Summary of computed surface energy, ionisation energy and minimum direct gap for films with (0001) faces

The following table contains the calculated surface energy, ionisation energy and minimum direct gap for 15 films with (0001) faces. All values were obtained with LDA in VASP 6.6.1.

```
crystal        crystal structure    film  surface energy (J/m²)  ionisation energy (eV)  minimum direct gap (eV)
Al2O3(0001)                 R-3c   6.5 Å                   1.99                    7.06                     5.01
LiNbO3(0001)                 R-3   4.6 Å                   0.39                    6.92                     4.07
MgSnO3(0001)                 R-3   9.3 Å                   1.18                    6.30                     3.29
ScInO3(0001)                 R-3  18.9 Å                   1.45                    6.52                     3.04
Si3N4(0001)               P6_3/m   5.8 Å                   3.03                    6.41                     2.28
CdSnO3(0001)                 R-3   4.9 Å                   0.74                    6.43                     2.05
In2S3(0001)                 R-3c   8.7 Å                   0.19                    6.98                     1.73
GaP(0001)                   R-3m   6.3 Å                   1.11                    4.82                     1.67
GeS2(0001)                P3_221   9.2 Å                   0.67                    6.76                     1.51
GaInO3(0001)                 R-3   4.7 Å                   1.48                    5.59                     1.40
Ge3N4(0001)               P6_3/m   7.7 Å                   2.39                    6.23                     0.80
Ag3AuS2(0001)                R32   5.5 Å                   0.93                    5.49                     0.54
Te(0001)                  P3_121  11.9 Å                   0.39                    5.36                     0.47
Bi(0001)                    R-3m   3.8 Å                   0.31                    4.92                     0.46
KMo3S3(0001)              P6_3/m   8.8 Å                   1.28                    4.67                     0.17
```

Among these crystals, the ionisation energy reached its maximum of 7.06 eV for Al2O3(0001) and its minimum of 4.67 eV for KMo3S3(0001). On the whole, the ionisation energy and the minimum direct gap rose together: crystals whose ionisation energy was higher mostly also had a larger minimum direct gap. For In2S3(0001) and MgSnO3(0001), the relation was reversed: In2S3(0001) had the higher ionisation energy (6.98 eV, compared with 6.30 eV), yet its minimum direct gap (1.73 eV) was smaller than that of MgSnO3(0001) (3.29 eV).